**Table of lattice parameter a and electronic permittivity: crystals with the zinc-blende structure**

The table below lists the lattice parameter a and electronic permittivity of 12 crystals with the zinc-blende structure, all calculated with PBE+D3(BJ) in VASP 6.6.1.

```
crystal  a (Å)  electronic relative permittivity
BP       4.505                             9.181
GaP      5.445                            10.361
SiC      4.348                             6.944
AlSb     6.157                            11.736
BSb      5.229                            11.186
MgSe     5.911                             4.639
AlAs     5.669                             9.324
GaN      4.518                             6.062
AgI      6.497                             5.275
ZnSe     5.662                             7.230
GeC      4.573                             7.912
BeSe     5.113                             6.059
```

In this table, electronic permittivity and lattice parameter a do not appear to be related in any clear way. Similar electronic permittivity does not guarantee similar lattice parameter a: BP has 9.181 and 4.505 Å, while AlAs has 9.324 and 5.669 Å.